## Calculated elastic constant C33, Debye temperature and Young's modulus of crystals of space group R3c

This table lists the elastic constant C33, Debye temperature and Young's modulus of 10 crystals of space group R3c, which I calculated with SevenNet-0 in SevenNet.

```json
[
  {"crystal": "AlInS3", "C33 (GPa)": 111, "elastic Debye temperature (K)": 340, "Young's modulus (GPa)": 80.4},
  {"crystal": "ZrFeO3", "C33 (GPa)": 170, "elastic Debye temperature (K)": 422, "Young's modulus (GPa)": 120.6},
  {"crystal": "ZrMnO3", "C33 (GPa)": 186, "elastic Debye temperature (K)": 477, "Young's modulus (GPa)": 149.9},
  {"crystal": "ZrCoO3", "C33 (GPa)": 186, "elastic Debye temperature (K)": 441, "Young's modulus (GPa)": 134.6},
  {"crystal": "GaInO3", "C33 (GPa)": 200, "elastic Debye temperature (K)": 439, "Young's modulus (GPa)": 157.3},
  {"crystal": "ScInO3", "C33 (GPa)": 207, "elastic Debye temperature (K)": 475, "Young's modulus (GPa)": 159.9},
  {"crystal": "ZnSnO3", "C33 (GPa)": 224, "elastic Debye temperature (K)": 462, "Young's modulus (GPa)": 172.9},
  {"crystal": "VIrO3", "C33 (GPa)": 247, "elastic Debye temperature (K)": 340, "Young's modulus (GPa)": 125.2},
  {"crystal": "ScAlO3", "C33 (GPa)": 248, "elastic Debye temperature (K)": 751, "Young's modulus (GPa)": 242.1},
  {"crystal": "HfZnO3", "C33 (GPa)": 248, "elastic Debye temperature (K)": 433, "Young's modulus (GPa)": 190.2}
]
```

On the whole, a higher elastic constant C33 goes with a higher Young's modulus in this table. Against this tendency, the Young's modulus of VIrO3 (125.2 GPa) is lower than that of GaInO3 (157.3 GPa), although VIrO3 has a higher elastic constant C33 (247 GPa against 200 GPa).

Of the crystals in the table, 3 contain indium. Their mean elastic constant C33 is 173 GPa, while the others average 216 GPa. VIrO3 and HfZnO3 have nearly the same elastic constant C33 (247 GPa and 248 GPa), but clearly different Young's modulus: 125.2 GPa against 190.2 GPa.